### Films that contain vanadium: density of states near the Fermi level, net spin moment per atom and work function

Calculations with PBE in SIESTA 5.4.2 gave the density of states near the Fermi level, net spin moment per atom and work function shown here for 9 films that contain vanadium. Structures: relaxed with PBEsol prior to the calculations reported here.

```
crystal         crystal structure                   film  DOS within 0.2 eV of the Fermi level (states/eV per atom)  net moment per atom (μB)  work function (eV)
Sc2V(11-20)                 P-6m2                  7.0 Å                                                        1.2                       0.6                 3.1
VMnNiPd(110)                    –  8 Å, V at the surface                                                        1.1                       1.6                 4.2
VNiP(110)            half-Heusler                  7.6 Å                                                        1.0                       0.4                 4.1
VAlO3(0001)                   R-3                 13.6 Å                                                        0.7                       0.4                 3.1
V2O3(0001)                   R-3c                  9.5 Å                                                        0.5                       0.6                 2.8
VO2(001)                 P4_2/mnm                  5.6 Å                                                        0.5                       0.3                 4.7
NbVO4(010)                 P2_1/c                  9.4 Å                                                        0.4                       0.3                 5.2
TiVO4(100)                  I-4m2                  7.5 Å                                                        0.4                       0.1                 4.6
Ta3V2N5(11-20)                  –  7 Å, V at the surface                                                        0.3                       0.3                 3.7
```

The density of states near the Fermi level is highest for Sc2V(11-20) (1.2 states/eV per atom) and lowest for Ta3V2N5(11-20) (0.3 states/eV per atom). Where the net spin moment per atom is larger, the density of states near the Fermi level is mostly higher as well. Against the trend, V2O3(0001), although its net spin moment per atom (0.6 μB) is larger than that of VNiP(110) (0.4 μB), has a density of states near the Fermi level of 0.5 states/eV per atom, which is lower than the 1.0 states/eV per atom of VNiP(110). Mean density of states near the Fermi level: 0.5 states/eV per atom for the 5 crystals that contain oxygen, 0.9 states/eV per atom for the rest.